Results for crystals of space group P3m1: density of states near the Fermi level and mean nearest-neighbour distance

Calculations with RPBE in SIESTA 5.4.2 gave the density of states near the Fermi level and mean nearest-neighbour distance of the 14 crystals of space group P3m1 listed here.

```
crystal,DOS within 0.2 eV of the Fermi level (states/eV per atom),mean nearest-neighbour distance (Å)
Al5NiCuPt2,0.537,2.5086
HfTiMoN3,0.534,2.1882
HfTiVN3,0.525,2.1558
TiWN,0.440,2.1098
Rb5Ag3,0.400,3.5512
CuAg2Bi,0.377,2.8422
SiSnPbC,0.333,2.2845
Sn5C,0.295,2.5936
InCuAg,0.281,2.8045
Si2C,0.179,1.9841
Si2Pb,0.102,2.5607
Ga2PN,0.083,2.1198
SnGeSiC,0.059,2.1427
GaB2Sb3,0.057,2.3804
```

At 0.537 states/eV per atom, Al5NiCuPt2 showed the highest density of states near the Fermi level of the table. GaB2Sb3 showed the lowest density of states near the Fermi level, at 0.057 states/eV per atom. No clear relation between density of states near the Fermi level and mean nearest-neighbour distance was seen in this table. The mean density of states near the Fermi level was 0.500 states/eV per atom for the 3 crystals that contain titanium, and 0.246 states/eV per atom for the rest.